# Films that contain gallium: electron affinity, ionisation energy and minimum direct gap

The table lists the electron affinity, ionisation energy and minimum direct gap of 10 films that contain gallium, as calculated with PBE0@PBE in GPAW 26.7.0. All structures had been relaxed with r2SCAN before the values were calculated.

| crystal | crystal structure | film | electron affinity (eV) | ionisation energy (eV) | minimum direct gap (eV) |
|---|---|---|---|---|---|
| CaGaGeH(11-20) | P3m1 | 4.2 Å | 2.8 | 4.497 | 2.4 |
| Ga3AlN4(010) | Cm | 7.9 Å | 3.1 | 6.968 | 3.9 |
| GaInP2(11-20) | R3m | 8.0 Å | 3.4 | 6.048 | 2.9 |
| Al2GaInSbAs3(010) | Cm | 8.3 Å | 3.4 | 5.743 | 2.6 |
| AlGaIn2P4(010) | Cm | 8.1 Å | 3.5 | 6.177 | 3.1 |
| Al4GaSb5(010) | Imm2 | 10.9 Å | 3.6 | 5.428 | 2.4 |
| AgGaS2(110) | I-42d | 18.0 Å | 3.8 | 7.107 | 3.3 |
| Al2GaInN4(100) | I-4 | 11.3 Å | 3.9 | 5.949 | 2.3 |
| GaAs(11-20) | wurtzite | 6.1 Å | 3.9 | 6.081 | 2.7 |
| Al2GaAs3(11-20) | P3m1 | 6.0 Å | 4.4 | 6.046 | 1.9 |

A tendency is seen for the ionisation energy to be higher in crystals whose minimum direct gap is larger. This does not hold for CaGaGeH(11-20) and Al2GaAs3(11-20). The minimum direct gap of CaGaGeH(11-20) is larger, 2.4 eV against 1.9 eV, while its ionisation energy is lower, 4.497 eV against 6.046 eV.